### Table of band gaps for crystals of space group P3m1

For 8 crystals of space group P3m1, the band gaps were calculated with LDA using ABINIT. The results are given in the table. The calculations used crystal structures that had been relaxed with PBEsol. The mean atomic mass in the table is determined by the composition alone and is not an output of the calculations.

```
crystal	mean atomic mass (u)	band gap (eV)
Ga3AsP2	57.67	1.0
Ga4SbAs3	78.18	0.0
SiC3	16.03	1.1
Ca2SbCl	59.34	1.2
ZnCd2Se3	87.85	0.4
Hf2Si3C5	50.13	1.2
Ca2AsCl	47.63	1.6
WMoN2	76.95	0.0
```

A higher mean atomic mass is mostly accompanied by a smaller band gap in this table. Although the mean atomic mass of Ca2SbCl (59.34 u) is higher than that of SiC3 (16.03 u), the band gap of Ca2SbCl (1.2 eV) is larger than that of SiC3 (1.1 eV).

As is usual for LDA, the calculated band gaps are expected to be smaller than measured gaps.